Tabulated surface energy and mean nearest-neighbour distance for films that contain indium

The following table gives the calculated surface energy and mean nearest-neighbour distance of 8 films that contain indium. The calculations were carried out with MACE-MPA-0 in MACE.

```
crystal            crystal structure    film  surface energy (J/m²)  mean nearest-neighbour distance (Å)
ScInN2(010)                       Cm   8.9 Å                   1.34                                2.082
ScInO3(11-20)                    R3c  10.8 Å                   1.32                                2.071
InCuO2(11-20)                   R-3m   6.7 Å                   0.81                                1.923
Al3GaInAs5(11-20)                R3m   6.2 Å                   0.57                                2.467
In5AsP4(100)                   I-4m2   6.4 Å                   0.55                                2.553
AlInAsP(11-20)                   R3m   6.2 Å                   0.54                                2.432
AlIn2As3(100)                  I-4m2   8.5 Å                   0.48                                2.563
In2Ni3Bi2(001)                  C2/m   5.2 Å                   0.30                                2.638
```

Crystals with a higher surface energy tend to have a smaller mean nearest-neighbour distance. The tendency does not hold for ScInN2(010) and InCuO2(11-20). Here ScInN2(010) has the higher surface energy (1.34 J/m², against 0.81 J/m² for InCuO2(11-20)), but its mean nearest-neighbour distance, 2.082 Å, is larger than the 1.923 Å found for InCuO2(11-20). The largest mean nearest-neighbour distance in the table is found for In2Ni3Bi2(001) (2.638 Å), and the smallest mean nearest-neighbour distance for InCuO2(11-20) (1.923 Å).